Calculated ionisation energy and band gap for films that contain gallium

Listed below are 13 films that contain gallium together with their ionisation energy and band gap. All values were obtained from r2SCAN calculations performed in GPAW 26.7.0.

| crystal | crystal structure | film | ionisation energy (eV) | band gap (eV) |
|---|---|---|---|---|
| ZnGa2S4(101) | I-42m | 18.6 Å | 6.592 | 2.3 |
| AgGaS2(110) | I-42d | 4.1 Å | 6.534 | 2.9 |
| GaTlSe2(100) | I4/mcm | 8.0 Å | 6.096 | 1.2 |
| CsGaS2(001) | C2/c | 8.3 Å | 5.548 | 3.2 |
| AlGa2As3(010) | Cmc2_1 | 10.4 Å | 5.298 | 1.5 |
| Ga2BAs3(11-20) | P3m1 | 7.7 Å | 5.242 | 1.0 |
| GaSb(10-10) | wurtzite | 3.7 Å | 5.180 | 1.5 |
| Al2GaSb2As(100) | Imm2 | 10.7 Å | 5.168 | 1.0 |
| Ga6SbAs5(10-10) | P31m | 18.2 Å | 5.006 | 1.1 |
| GaIn2SbAs2(010) | Cm | 8.6 Å | 4.997 | 1.2 |
| AlGa2Sb3(100) | I-4m2 | 6.6 Å | 4.960 | 0.3 |
| GaInSb2(11-20) | R3m | 8.9 Å | 4.812 | 0.9 |
| GaIn2Sb3(010) | Imm2 | 6.8 Å | 4.692 | 0.2 |

The ionisation energy ranges from 4.692 eV for GaIn2Sb3(010) to 6.592 eV for ZnGa2S4(101). Crystals with a larger band gap tend to have a higher ionisation energy as well, although the relation is not strict. GaIn2SbAs2(010) and Ga2BAs3(11-20) run against the tendency: with a band gap of 1.2 eV against 1.0 eV, GaIn2SbAs2(010) has the larger band gap, whereas its ionisation energy, 4.997 eV against 5.242 eV, is lower. For the 3 crystals that contain sulfur, the ionisation energy averages 6.225 eV. The other crystals average 5.145 eV.